Using the unnamed code with r2SCAN, maximum shift of a host atom, outward shift of the neighbours and maximum gap near the Fermi level were computed for 8 point defects in crystals that contain antimony, and these values make up the table below.

| crystal | crystal structure | defect | max. shift of a host atom (Å) | mean outward shift of neighbours (Å) | max. gap near the Fermi level (eV) |
|---|---|---|---|---|---|
| KBi2SbO6 | R3 | Bi vacancy (site 1 of 2), cell of 39 atoms | 0.964 | 0.332 | 1.840 |
| CoSbS | P2_13 | Sb-on-Co antisite, cell of 24 atoms | 0.380 | 0.285 | 0.231 |
| Al3In4Sb7 | Cm | Al vacancy (site 1 of 3), cell of 41 atoms | 0.305 | -0.256 | 0.727 |
| Al2SbAs | P3m1 | As-on-Al antisite (site 6 of 6), cell of 48 atoms | 0.238 | 0.132 | 0.237 |
| In4SbAsP2 | Pmm2 | P-on-In antisite (next to 1 As, 2 P and 1 Sb), cell of 32 atoms | 0.219 | -0.112 | 0.396 |
| PtSbAs | P2_13 | Pt-on-As antisite, cell of 48 atoms | 0.142 | 0.044 | 0.233 |
| Ti2InPt2Sb | I-42d | In-on-Ti antisite, cell of 24 atoms | 0.103 | 0.084 | 0.791 |
| GaAlSb2 | P3m1 | Al-on-Ga antisite, cell of 36 atoms | 0.011 | 0.010 | 0.608 |

If the crystals are sorted by maximum shift of a host atom, the maximum gap near the Fermi level column does not follow in any clear way. At the top of the range stands the Bi vacancy in KBi2SbO6, with a maximum gap near the Fermi level of 1.840 eV. At the bottom stands the Sb-on-Co antisite in CoSbS, with 0.231 eV. The 3 crystals that contain arsenic have a mean maximum gap near the Fermi level of 0.289 eV. The others average 0.839 eV.